## Volume per atom and formation energy of crystals that contain aluminium

For 14 crystals that contain aluminium I have computed the volume per atom and formation energy with PBE, using VASP 6.6.1. The results are collected in the table below. The column of mean atomic masses stands apart from the others: its values follow from the composition alone.

| crystal | volume per atom (Å³) | formation energy (eV/atom) | mean atomic mass (u) |
|---|---|---|---|
| Al4GaN5 (R3m) | 10.9 | -1.20 | 24.77 |
| Al3CoNiCu (P3m1) | 12.3 | -0.48 | 43.69 |
| LaHfAlPbO6 (F-43m) | 12.6 | -2.88 | 64.76 |
| HfAl2Ni2 (Pbcm) | 14.4 | -0.58 | 69.97 |
| AlPd (P2_13) | 14.7 | -0.90 | 66.70 |
| Zr4ZnAlC2 (P-6m2) | 17.3 | -0.63 | 60.16 |
| MnAl4Ag (I4/mmm) | 17.6 | -0.02 | 45.12 |
| AlAs (rock salt) | 18.7 | -0.21 | 50.95 |
| AlGa3As2P2 (R3m) | 22.2 | -0.41 | 55.99 |
| AlSb3As2P2 (Pm) | 24.1 | 0.01 | 75.51 |
| Al3SbAs2 (P3m1) | 25.7 | -0.34 | 58.76 |
| AlGa2InSbAs3 (R3m) | 26.7 | -0.24 | 78.47 |
| Al2SbAs (Pmm2) | 26.7 | -0.30 | 62.66 |
| AlIn3Sb3As (Pm) | 32.9 | -0.13 | 101.46 |

I find that volume per atom and formation energy tend to rise together: where the volume per atom is larger, the formation energy is usually higher as well. I note an exception in Al3SbAs2 and MnAl4Ag. Although Al3SbAs2 has a larger volume per atom (25.7 Å³) than MnAl4Ag (17.6 Å³), its formation energy of -0.34 eV/atom is lower than the -0.02 eV/atom found for MnAl4Ag.

No crystal in the table exceeds AlSb3As2P2 in formation energy (0.01 eV/atom), and none falls below LaHfAlPbO6 (-2.88 eV/atom). The 7 crystals that contain arsenic have a mean formation energy of -0.23 eV/atom, the others one of -0.96 eV/atom.